Ionisation energy and mean nearest-neighbour distance of selected sheets that contain molybdenum

Here are ionisation energy and mean nearest-neighbour distance of 7 sheets that contain molybdenum. Every number comes from a WC calculation in Quantum ESPRESSO 7.5.

| crystal | ionisation energy (eV) | mean nearest-neighbour distance (Å) |
|---|---|---|
| MoS2 | 5.951 | 2.40 |
| WMoSe4 | 5.238 | 2.52 |
| MoTe2 | 4.938 | 2.71 |
| Mo3Te2Se4 | 5.136 | 2.56 |
| Mo3Te4Se2 | 5.017 | 2.61 |
| MoSe2 | 5.387 | 2.52 |
| MoSeS | 5.603 | 2.43 |

The largest mean nearest-neighbour distance in the table belongs to MoTe2 (2.71 Å), the smallest to MoS2 (2.40 Å). Ionisation energy and mean nearest-neighbour distance run against each other here: a higher ionisation energy mostly comes with a smaller mean nearest-neighbour distance.